## Point defects in crystals that contain phosphorus and their density of states near the Fermi level and defect formation energy

We look at the density of states near the Fermi level and defect formation energy of 7 point defects in crystals that contain phosphorus. The numbers are calculated, not measured. The method is PBEsol, and the program is VASP.

| crystal | crystal structure | defect | DOS within 0.4 eV of the Fermi level (states/eV per atom) | defect formation energy (eV) |
|---|---|---|---|---|
| InBP2 | R3m | P-on-In antisite, cell of 28 atoms | 0.07 | −0.7 |
| Ga2PN | P3m1 | Ga-on-P antisite, cell of 36 atoms | 0.09 | 1.8 |
| In3AsPN | P3m1 | P vacancy, cell of 23 atoms | 0.22 | 1.6 |
| ScP | rock salt | P vacancy, cell of 31 atoms | 0.25 | 2.9 |
| WP2 | Cmc2_1 | P vacancy (4-fold site), cell of 35 atoms | 0.33 | 2.7 |
| SrZrNi4P4 | C2/m | P vacancy (site 1 of 2), cell of 29 atoms | 0.44 | 2.6 |
| Nb4AsP3 | Pmm2 | Nb vacancy (site 1 of 4), cell of 31 atoms | 0.46 | 4.9 |

A higher density of states near the Fermi level usually means a higher defect formation energy in this table. The link is a tendency, not an exact one. One exception is the P vacancy in SrZrNi4P4 against the P vacancy in ScP. The P vacancy in SrZrNi4P4 has the higher density of states near the Fermi level (0.44 states/eV per atom against 0.25 states/eV per atom). Yet its defect formation energy is lower: 2.6 eV against 2.9 eV. The range of the density of states near the Fermi level runs from 0.07 states/eV per atom for the P-on-In antisite in InBP2 to 0.46 states/eV per atom for the Nb vacancy in Nb4AsP3. Each defect is neutral. The reference for its energy is exchange of atoms with the pure elements.